**Calculated mean nearest-neighbour distance and formation energy of crystals of three elements**

We report the mean nearest-neighbour distance and formation energy of 11 crystals of three elements, calculated at the PBE level with VASP. Unlike the other columns, the mean atomic mass comes from the formula alone.

| crystal | mean nearest-neighbour distance (Å) | mean atomic mass (u) | formation energy (eV/atom) |
|---|---|---|---|
| Ag6Si2B (P-62m) | 2.55 | 79.36 | 0.390 |
| ZnCuH4 (Cmmm) | 1.72 | 22.16 | 0.314 |
| GaIn4Bi5 (I-4m2) | 2.92 | 157.39 | 0.016 |
| TaNbW3 (I4mm) | 2.77 | 165.08 | −0.085 |
| Bi8Te3Se3 (C2/m) | 3.03 | 163.68 | −0.216 |
| MnFe2Pt3 (P4/mmm) | 2.70 | 125.31 | −0.256 |
| PdRuSi2 (P4/mmm) | 2.58 | 65.91 | −0.388 |
| Al2Ni3Cu (P-6m2) | 2.40 | 48.93 | −0.405 |
| Pb6SeS5 (C2/m) | 2.99 | 123.54 | −0.544 |
| Ba4AlSn3 (Pmm2) | 3.29 | 116.55 | −0.586 |
| NiPt3Si4 (Pm) | 2.39 | 94.53 | −0.628 |

- Mean nearest-neighbour distances range from 1.72 Å for ZnCuH4 to 3.29 Å for Ba4AlSn3.
- In general, mean nearest-neighbour distance and mean atomic mass rise together in this set.
- An exception is Ba4AlSn3, whose mean nearest-neighbour distance of 3.29 Å exceeds that of TaNbW3 (2.77 Å), yet whose mean atomic mass (116.55 u) is lower than that of TaNbW3 (165.08 u).
- Likewise, PdRuSi2 shows a larger mean nearest-neighbour distance than NiPt3Si4 (2.58 Å versus 2.39 Å), while its mean atomic mass (65.91 u) is lower than that of NiPt3Si4 (94.53 u).